The following table gives the band gaps for 10 crystals of space group P6_3mc. These values come from WC calculations carried out in GPAW. The geometries entering these calculations had been relaxed with PBE. The column of mean atomic mass is determined by the formula, not by the calculations.

<table>
<tr><th>crystal</th><th>mean atomic mass (u)</th><th>band gap (eV)</th></tr>
<tr><td>SiC</td><td>20.0</td><td>2.14</td></tr>
<tr><td>TiSiC2</td><td>25.0</td><td>0.99</td></tr>
<tr><td>ZrSiC2</td><td>35.8</td><td>0.64</td></tr>
<tr><td>ZnO</td><td>40.7</td><td>0.57</td></tr>
<tr><td>NbGaC2</td><td>46.7</td><td>0.30</td></tr>
<tr><td>ZnS</td><td>48.7</td><td>1.87</td></tr>
<tr><td>NbInC2</td><td>57.9</td><td>0.43</td></tr>
<tr><td>ScNbInC</td><td>66.2</td><td>0.00</td></tr>
<tr><td>ZnTe</td><td>96.5</td><td>0.97</td></tr>
<tr><td>CdPbSeS</td><td>107.7</td><td>1.01</td></tr>
</table>

Ordering the crystals by mean atomic mass does not produce a recognizable trend in the band gap. Calculations with WC usually underestimate band gaps relative to measurement.